**Computed lattice parameter b and minimum direct gap for crystals of space group Pm that contain selenium**

Using CP2K and LDA, we obtained the lattice parameter b and minimum direct gap of 14 crystals of space group Pm that contain selenium, listed in the table that follows. Unlike the calculated values, the mean atomic mass comes from the formula rather than from the calculations.

```
crystal       b (Å)  minimum direct gap (eV)  mean atomic mass (u)
Zr3TiSe2O6     3.47                    0.959                    48
Al8Se7S        3.68                    1.049                    50
Mo2SeS3        3.17                    1.501                    61
In4SeS3        3.97                    1.253                    79
Ga4Te2SeS      3.86                    0.565                    81
Sb4Se3S3       3.91                    0.920                    82
Zn5HgSe6       4.00                    0.566                    83
Sc3SbTe3Se3    3.97                    0.839                    88
Zn3CdTe2Se2    4.17                    0.594                    90
In4TeSeS2      4.08                    1.052                    91
Sc2Sb2Te3Se3   3.90                    0.446                    95
Sb4Te3Se3      4.10                    0.450                   111
Cd4Te3Se       4.48                    0.372                   114
Bi3SbTe3Se3    4.23                    0.197                   137
```

- On the whole, the mean atomic mass rises with the lattice parameter b.
- Compare Zn5HgSe6 and Sc2Sb2Te3Se3. Zn5HgSe6 has the larger lattice parameter b, 4.00 Å against 3.90 Å, yet the mean atomic mass of Zn5HgSe6, at 83 u, is lower than the 95 u of Sc2Sb2Te3Se3.
- At the top end of the lattice parameter b values sits Cd4Te3Se with 4.48 Å. At the bottom end is Mo2SeS3 with 3.17 Å.
- Splitting the table, we find a mean lattice parameter b of 4.10 Å for the 8 crystals that contain tellurium and of 3.70 Å for all others.